# Table of longitudinal speed of sound, elastic constant C33 and elastic constant C13 for crystals of three elements

The following table gives calculated longitudinal speed of sound, elastic constant C33 and elastic constant C13 for 10 crystals of three elements. The calculations used PBEsol as implemented in the unnamed plane-wave code.

| crystal | structure | longitudinal speed of sound (km/s) | C33 (GPa) | C13 (GPa) |
|---|---|---|---|---|
| SnSb2O6 | R3 | 3.5 | 137.89 | 3 |
| AgInTe2 | I-42d | 3.3 | 55.91 | 39 |
| MgSiAs2 | I-42d | 5.2 | 67.60 | 53 |
| LiGaO2 | P4_12_12 | 5.9 | 153.63 | 68 |
| Hf2CN4 | P-3m1 | 5.2 | 337.98 | 117 |
| TiTaGe2 | R-3m | 4.8 | 171.45 | 126 |
| TiTaSi2 | R-3m | 5.3 | 168.00 | 132 |
| TaGaN2 | P3m1 | 5.5 | 409.76 | 134 |
| LuGaO3 | P6_3cm | 5.9 | 328.04 | 141 |
| Mo2GeC | P-6m2 | 7.2 | 494.44 | 181 |

Mo2GeC shows the highest elastic constant C33 in the table (494.44 GPa), while AgInTe2 shows the lowest elastic constant C33 (55.91 GPa). The elastic constant C13 and the elastic constant C33 tend to rise together in this table. Take TiTaSi2 and Hf2CN4. The elastic constant C13 of TiTaSi2 is higher, 132 GPa against 117 GPa, but its elastic constant C33, 168.00 GPa, is lower than that of Hf2CN4, 337.98 GPa. The elastic constant C13 hardly distinguishes TiTaSi2 from TaGaN2, at 132 GPa and 134 GPa, whereas the elastic constant C33 differs clearly: 168.00 GPa against 409.76 GPa.